Crystals of space group P6/mmm and their shear modulus and elastic constant C33

The shear modulus and elastic constant C33 in this table came from PBEsol calculations run in the unnamed code, one for each of the 15 crystals of space group P6/mmm.

```
crystal   shear modulus (GPa)  C33 (GPa)
ThLaAg4                  27.9      73.77
WSe3                     31.4     163.43
ThCu2                    37.3     121.36
ThZn2                    39.8      87.92
WS3                      41.7     216.96
CaPt6B2                  43.7     433.62
Ti                       64.3     259.79
LiPt5                    77.8     426.96
GaIr3Ge2                 83.8     339.28
ThRu3Si2                 96.1     304.97
MoO3                    106.6     532.91
ThRu3B2                 108.9     406.28
YIr5                    114.9     542.68
ZrCo6Si6                139.8     516.91
YB2                     160.8     349.63
```

The highest shear modulus in the table belonged to YB2 (160.8 GPa), and the lowest shear modulus belonged to ThLaAg4 (27.9 GPa). On the whole, shear modulus and elastic constant C33 moved together here. Where the shear modulus was higher, the elastic constant C33 was mostly higher. Take ThRu3Si2 and CaPt6B2. ThRu3Si2 had a higher shear modulus (96.1 GPa vs. 43.7 GPa) but a lower elastic constant C33 (304.97 GPa vs. 433.62 GPa), which went against the trend.